## Calculated minimum direct gaps of crystals of space group C2/m that contain nitrogen

This table contains minimum direct gaps of 10 crystals of space group C2/m that contain nitrogen. The values come from PBE calculations run in VASP. Structures used here come from an earlier relaxation with PBEsol. Mean atomic masses are derived from the formulas, not from the calculations.

| crystal | minimum direct gap (eV) | mean atomic mass (u) |
|---|---|---|
| TaNO | 2.470 | 70.32 |
| Y3InN4 | 1.413 | 54.70 |
| YSc2In3N6 | 2.136 | 50.61 |
| YSc2In2N5 | 1.506 | 47.85 |
| HfSiGe4N8 | 1.050 | 43.51 |
| Sc2InN3 | 0.846 | 41.13 |
| ScGaN2 | 1.188 | 35.67 |
| Sc3Al2InN6 | 0.834 | 32.31 |
| YSc3Al2N6 | 0.471 | 30.15 |
| Sc3Al2BN6 | 0.182 | 23.64 |

The largest minimum direct gap in the table belongs to TaNO (2.470 eV), the smallest to Sc3Al2BN6 (0.182 eV). Where the minimum direct gap is larger, the mean atomic mass is usually higher too. Compared with Y3InN4, YSc2In3N6 has a larger minimum direct gap (2.136 eV against 1.413 eV) but a lower mean atomic mass (50.61 u against 54.70 u), contrary to the tendency. The mean minimum direct gap is 0.496 eV among the 3 crystals that contain aluminium and 1.516 eV among the rest.